Calculations with WC in FLEUR MaX-R8.1 were carried out for 8 crystals that contain sulfur, and the resulting minimum direct gap and effective hole mass are tabulated below. The calculations were performed on structures previously relaxed with r2SCAN. The mean atomic mass is not a result of the calculations but follows directly from the chemical formula.

```
crystal	structure	minimum direct gap (eV)	mean atomic mass (u)	hole mass (mₑ)
SrAgSCl	P4/nmm	1.116	66	0.8
LiAlS2	P6_3/mmc	2.336	25	0.8
SrCaS2	P4/mmm	2.305	48	0.5
Zn3BeS4	P-43m	2.652	42	0.4
ZnS	wurtzite	2.054	49	0.4
ScInS2	R-3m	1.240	56	0.3
Zr2As2S	P-3m1	0.784	73	0.3
Cd5HgS6	P3m1	0.539	80	0.3
```

A tendency can be seen in the table: where the minimum direct gap is larger, the mean atomic mass is usually lower. If Zn3BeS4 is compared with LiAlS2, the tendency is seen to be reversed. The minimum direct gap of Zn3BeS4 (2.652 eV) is larger than that of LiAlS2 (2.336 eV), whereas its mean atomic mass (42 u) is higher than that of LiAlS2 (25 u). The crystals LiAlS2 and SrCaS2 have nearly the same minimum direct gap (2.336 eV and 2.305 eV), yet their values of mean atomic mass differ clearly: 25 u against 48 u. At one end of the range lies Zn3BeS4, whose minimum direct gap of 2.652 eV is the largest in the table. At the other end lies Cd5HgS6, with 0.539 eV.